### Calculated elastic constant C33 and elastic constant C13 for crystals that contain tin

The 8 crystals that contain tin in the table below are compared by their elastic constant C33 and elastic constant C13. Every entry is a calculated value, obtained with PET-OMat-S as implemented in UPET.

```
crystal,structure,C33 (GPa),C13 (GPa)
Si14GeSn,P-4m2,135.3,52.6
ZnSnS2,R-3m,107.0,51.2
LaCeRu2Sn2,P-6m2,59.5,66.1
SiSnC2,I-42d,267.9,106.2
MnAl2ReSn2,P-4m2,210.1,60.2
ZnSnN2,P-4m2,173.6,103.3
MgSnTe2,R-3m,66.5,30.4
Co6GeSnC2,P4/mmm,322.2,148.5
```

Of all the entries, Co6GeSnC2 shows the highest elastic constant C33 and LaCeRu2Sn2 the lowest: 322.2 GPa against 59.5 GPa. A higher elastic constant C33 usually goes along with a higher elastic constant C13, although the pattern is not strict. One departure from the rule concerns Si14GeSn and LaCeRu2Sn2. Although Si14GeSn has the higher elastic constant C33 (135.3 GPa, compared with 59.5 GPa), its elastic constant C13 of 52.6 GPa is lower than the 66.1 GPa of LaCeRu2Sn2.

It should be kept in mind that such calculations say nothing about whether every one of these crystals can be synthesised. Some are known only as theoretical structures.